## Calculated density of states near the Fermi level and substitution energy of point defects in crystals that contain hafnium

Values: density of states near the Fermi level and substitution energy of 16 point defects in crystals that contain hafnium, obtained from PBE calculations run in Quantum ESPRESSO 7.5.

| crystal | crystal structure | defect | DOS within 0.4 eV of the Fermi level (states/eV per atom) | substitution energy (eV) |
|---|---|---|---|---|
| ScHf3 | P6_3/mmc | Zr-doped, cell of 24 atoms | 0.903 | 0.0 |
| HfNi2 | cubic Laves | Au-doped, cell of 24 atoms | 0.779 | 0.5 |
| HfN | rock salt | S-doped, cell of 32 atoms | 0.308 | 2.8 |
| Hf5Sb4 | P6_3/mcm | W-doped, cell of 36 atoms | 0.620 | 2.4 |
| HfIr3 | Cu3Au type | Cu-doped, cell of 32 atoms | 0.713 | 0.8 |
| Hf2TaWC3 | R3m | Sc-doped, cell of 28 atoms | 0.414 | -0.1 |
| Zr3HfN4 | Pmmm | O-doped, cell of 32 atoms | 0.322 | -1.3 |
| Hf5C2N3 | R-3m | O-doped, cell of 30 atoms | 0.242 | -1.5 |
| HfTi2N3 | P-3m1 | Sn-doped, cell of 24 atoms | 0.383 | 6.4 |
| HfWN2 | P-6m2 | C-doped, cell of 36 atoms | 0.320 | 0.3 |
| ZrHfTi2N4 | I-4m2 | Bi-doped, cell of 32 atoms | 0.398 | 7.6 |
| Hf3NbN4 | Pm-3m | Zr-doped, cell of 32 atoms | 0.390 | -0.1 |
| ZrHf3N4 | Pm-3m | Mo-doped, cell of 32 atoms | 0.318 | 3.0 |
| HfTiBN | R3m | Bi-doped, cell of 28 atoms | 0.318 | 6.7 |
| Hf3N2 | R-3m | W-doped, cell of 35 atoms | 0.337 | 1.7 |
| ZrHf2C3 | Immm | S-doped, cell of 30 atoms | 0.160 | -0.9 |

These data show no clear trend of substitution energy with density of states near the Fermi level. O-doped Zr3HfN4 and Bi-doped HfTiBN have nearly the same density of states near the Fermi level (0.322 states/eV per atom, 0.318 states/eV per atom) but clearly different substitution energies (-1.3 eV, 6.7 eV). Neutral defects only, and atoms are exchanged with the pure elements.